Table of mean nearest-neighbour distance and density for crystals of three elements

The following table gives mean nearest-neighbour distance and density for 15 crystals of three elements. The values were obtained with rev-vdW-DF2, as implemented in VASP. The mean atomic mass is derived from the composition and does not depend on the calculations.

```
crystal    structure  mean nearest-neighbour distance (Å)  density (g/cm³)  mean atomic mass (u)
MoTeSe            Pm                               2.6050             7.28                   101
Mo4Te3Se5       P3m1                               2.5930             7.23                    97
NbW3S8            Pm                               2.4306             6.76                    75
GaAgO2        P4/mmm                               2.0767             6.74                    52
InPbTe          R-3m                               2.9249             6.49                   150
MoSnSe4        P-3m1                               2.6602             6.45                    88
MoSeS             Cm                               2.4501             5.96                    69
SbSeI           Pnma                               2.8337             5.73                   109
Al2Ge2Te5      P-3m1                               2.8590             5.69                    93
ZrSn2Se6        C2/m                               2.7173             5.68                    89
Sc4CdTe7       P-3m1                               2.8995             5.57                    99
TiWS4            R3m                               2.4209             5.46                    60
GaInS2           R3m                               2.4508             4.30                    62
GaB2N3          Amm2                               1.5237             3.58                    22
PN2Cl           P3m1                               2.0076             3.46                    24
```

The largest mean nearest-neighbour distance belongs to InPbTe (2.9249 Å). The smallest belongs to GaB2N3 (1.5237 Å). The mean atomic mass and the mean nearest-neighbour distance tend to rise together: a higher mean atomic mass usually comes with a larger mean nearest-neighbour distance. MoTeSe does not follow this tendency: its mean atomic mass is higher than that of Al2Ge2Te5 (101 u compared with 93 u), yet its mean nearest-neighbour distance is smaller (2.6050 Å compared with 2.8590 Å).